# Single layers: band gap, ionisation energy and mean nearest-neighbour distance

For 10 single layers the table gives band gap, ionisation energy and mean nearest-neighbour distance. The numbers were calculated with AM05, run in SIESTA 5.4.2.

```
crystal	band gap (eV)	ionisation energy (eV)	mean nearest-neighbour distance (Å)
Bi3SbTe6	0.908	5.2	3.068
GaIn5Te4Se2	1.516	5.3	2.703
MoSe2	1.558	5.3	2.539
GaIn5Te2Se4	1.405	5.5	2.663
TiRuCl6	0.824	5.6	2.364
NiRuCl6	0.397	6.1	2.295
TiCdBr5Cl	1.497	7.0	2.499
AlClO	5.989	7.5	2.023
TiCdCl6	2.034	7.7	2.391
ZnCd3F8	4.021	8.6	2.166
```

The largest mean nearest-neighbour distance belongs to Bi3SbTe6, at 3.068 Å, and the smallest mean nearest-neighbour distance to AlClO, at 2.023 Å. Crystals with a larger mean nearest-neighbour distance tend to have a lower ionisation energy, though not in every case. TiCdBr5Cl breaks this: its mean nearest-neighbour distance is larger than that of TiRuCl6, 2.499 Å against 2.364 Å, yet its ionisation energy is higher, 7.0 eV against 5.6 eV. TiCdCl6 and NiRuCl6 break the trend too: TiCdCl6 has the larger mean nearest-neighbour distance, 2.391 Å against 2.295 Å, yet its ionisation energy is higher, 7.7 eV against 6.1 eV. With mean nearest-neighbour distance values of 2.539 Å and 2.499 Å, MoSe2 and TiCdBr5Cl are close. Their ionisation energies, 5.3 eV and 7.0 eV, are far apart.